## Point defects in crystals that contain arsenic, calculated maximum shift of a host atom and outward shift of the neighbours

Listed here are 11 point defects in crystals that contain arsenic with their maximum shift of a host atom and outward shift of the neighbours. I obtained every value from GFN1-xTB calculations run in tblite.

```
crystal      crystal structure                                                      defect  max. shift of a host atom (Å)  mean outward shift of neighbours (Å)
AlGa4As5                   I-4                 As vacancy (next to 4 Ga), cell of 39 atoms                            0.5                                  -0.5
In3AsP2                  I-4m2                                 P vacancy, cell of 29 atoms                            0.7                                  -0.4
Ga6SbAs5                    Cm                  As vacancy (site 5 of 5), cell of 23 atoms                            0.8                                  -0.3
Ga5InAs6                  P31m                  Ga vacancy (site 2 of 2), cell of 35 atoms                            0.3                                  -0.2
GaAlAs2                     Cm           Al-on-Ga antisite (site 1 of 2), cell of 32 atoms                            0.1                                  -0.1
Al5GaAs3P3                P3m1            P-on-As antisite (site 2 of 3), cell of 48 atoms                            0.1                                   0.0
Al3In2As3P2                R3m            P-on-As antisite (site 2 of 3), cell of 30 atoms                            0.1                                   0.0
Al2AsP                   P-4m2                          Al-on-P antisite, cell of 32 atoms                            0.3                                   0.0
BAs                          –                   As-on-B antisite, sheet, cell of 32 atoms                            0.2                                   0.0
Al4InAs3P2                 R3m  As-on-P antisite (next to 3 Al and 1 In), cell of 30 atoms                            0.1                                   0.0
Al3GaAs2P2                  Pm  As-on-P antisite (next to 3 Al and 1 Ga), cell of 32 atoms                            0.1                                   0.1
```

I see a general tendency for the outward shift of the neighbours to decrease as the maximum shift of a host atom increases. The Al-on-P antisite in Al2AsP goes against this. Its maximum shift of a host atom is larger than that of the Al-on-Ga antisite in GaAlAs2 (0.3 Å against 0.1 Å), yet its outward shift of the neighbours is larger (0.0 Å against -0.1 Å).

I see the same kind of exception when comparing the As vacancy in Ga6SbAs5 with the As vacancy in AlGa4As5. The maximum shift of a host atom of the As vacancy in Ga6SbAs5 is larger, 0.8 Å against 0.5 Å, yet the outward shift of the neighbours of the As vacancy in Ga6SbAs5 is larger, -0.3 Å against -0.5 Å for the As vacancy in AlGa4As5. I find the largest value of outward shift of the neighbours for the As-on-P antisite in Al3GaAs2P2, 0.1 Å, and the smallest for the As vacancy in AlGa4As5, -0.5 Å. I find a mean outward shift of the neighbours of -0.1 Å for the 6 crystals that contain phosphorus and of -0.2 Å for the remainder.